The 14 crystals that contain sodium in the table were treated with r2SCAN in VASP 6.6.1, and their net spin moments per atom are given as calculated. Structural relaxation preceded these calculations and used PBE+U. Unlike the other columns, the mean atomic mass comes from the formula, not from the calculations. These calculations say nothing about whether each crystal can be made. Some of them exist only on paper.

| crystal | net moment per atom (μB) | mean atomic mass (u) |
|---|---|---|
| Na3Tl3FeO4 (P6_3mc) | 0.000 | 72.9 |
| Na2Li6MnO6 (P6_3cm) | 0.000 | 15.9 |
| Na3Mn2SbO6 (C2/m) | 0.000 | 33.1 |
| NaNbNiO4 (P4_322) | 0.000 | 34.1 |
| NaVSi2O6 (C2/c) | 0.000 | 22.6 |
| Na2MnZnF6 (P4/mmm) | 0.000 | 28.0 |
| Na4VCr3O8 (C2/m) | 0.063 | 26.7 |
| Na2VFeF7 (Ima2) | 0.182 | 26.0 |
| NaVGe2O6 (C2/c) | 0.200 | 31.5 |
| NaYNi2F8 (I422) | 0.333 | 31.8 |
| NaMnAlO4 (P6_222) | 0.429 | 24.1 |
| Rb4NaFeO4 (Pmmn) | 0.500 | 48.5 |
| Na2Cr2SnO6 (C2/m) | 0.545 | 33.2 |
| Na6Li2Fe5O10 (Cm) | 0.783 | 25.7 |

Ranked by mean atomic mass, the crystals show no orderly sequence in net spin moment per atom. Na2VFeF7 and Na6Li2Fe5O10 are almost alike in mean atomic mass, at 26.0 u and 25.7 u, while their values of net spin moment per atom, 0.182 μB and 0.783 μB, are well apart.